This exercise uses 18 crystals of two elements. Their volume per atom and density come from calculations with optB88-vdW in VASP 6.6.1. The mean atomic mass is not a calculated result. It follows from the formula.

| crystal | structure | volume per atom (Å³) | density (g/cm³) | mean atomic mass (u) |
|---|---|---|---|---|
| MgS | wurtzite | 22.8 | 2.06 | 28 |
| HfSi2 | Cmcm | 16.6 | 7.83 | 78 |
| KBr | rock salt | 35.4 | 2.79 | 60 |
| ScS | rock salt | 17.7 | 3.61 | 39 |
| AlP | CsCl type | 15.6 | 3.09 | 29 |
| PtS2 | CdI2 type | 18.9 | 7.57 | 86 |
| NbRh | P4/mmm | 15.8 | 10.29 | 98 |
| SnS2 | CdI2 type | 23.5 | 4.31 | 61 |
| AlCl | rock salt | 28.3 | 1.83 | 31 |
| MnSn2 | I4/mcm | 19.8 | 8.18 | 97 |
| AlN | wurtzite | 10.6 | 3.22 | 20 |
| Au2Pb | cubic Laves | 22.2 | 14.96 | 200 |
| GaF | zinc blende | 22.2 | 3.31 | 44 |
| HfS2 | CdI2 type | 22.5 | 5.98 | 81 |
| TiO | P4/mmm | 16.2 | 3.27 | 32 |
| TiCo3 | Cu3Au type | 11.3 | 8.25 | 56 |
| GaAs | zinc blende | 23.7 | 5.08 | 72 |
| BAs | zinc blende | 14.0 | 5.07 | 43 |

- Crystals with a higher mean atomic mass mostly have a higher density as well.
- The trend fails for KBr and ScS. Their mean atomic mass values are 60 u and 39 u. Their density values are 2.79 g/cm³ and 3.61 g/cm³. The density of KBr is lower, although its mean atomic mass is higher.
- KBr has heavier atoms than ScS, yet it is less dense. The reason is the volume per atom, which is 35.4 Å³ for KBr and 17.7 Å³ for ScS. Since density is mean atomic mass divided by this volume, the extra room decides the result.
- Of all the crystals, Au2Pb has the highest density. It is 14.96 g/cm³. At the other end stands AlCl, with 1.83 g/cm³.